Take 14 crystals of the WC type. Their volume per atom and density, as listed below, were obtained from PBE calculations in VASP. The mean atomic mass needs no calculation of this kind. You can read it off the formula. PBE usually gives volumes slightly larger than measured. So its densities come out slightly too low.

```
crystal  volume per atom (Å³)  density (g/cm³)  mean atomic mass (u)
CuO                      9.69             6.82                  39.8
CuSi                    13.26             5.74                  45.8
CaBr                    29.26             3.40                  60.0
NbP                     16.01             6.42                  61.9
KNb                     25.65             4.27                  66.0
CaRu                    19.60             5.98                  70.6
NbAs                    17.75             7.85                  83.9
MoGe                    16.10             8.69                  84.3
NbSb                    21.29             8.37                 107.3
OsCl                    15.16            12.36                 112.8
CuPb                    22.39            10.04                 135.4
NbW                     17.50            13.13                 138.4
YPb                     29.67             8.29                 148.1
WTe                     20.64            12.53                 155.7
```

The density and the mean atomic mass tend to move together. A higher density usually comes with a higher mean atomic mass. There can be exceptions. Compare CuO with KNb. The density is 6.82 g/cm³ for CuO and 4.27 g/cm³ for KNb. The mean atomic mass is 39.8 u for CuO and 66.0 u for KNb. So here the trend breaks, since the mean atomic mass of CuO is lower. Density is mean atomic mass over volume per atom. KNb has the heavier atoms. But its volume per atom is 25.65 Å³, against 9.69 Å³ for CuO. That difference is big enough to make KNb less dense than CuO.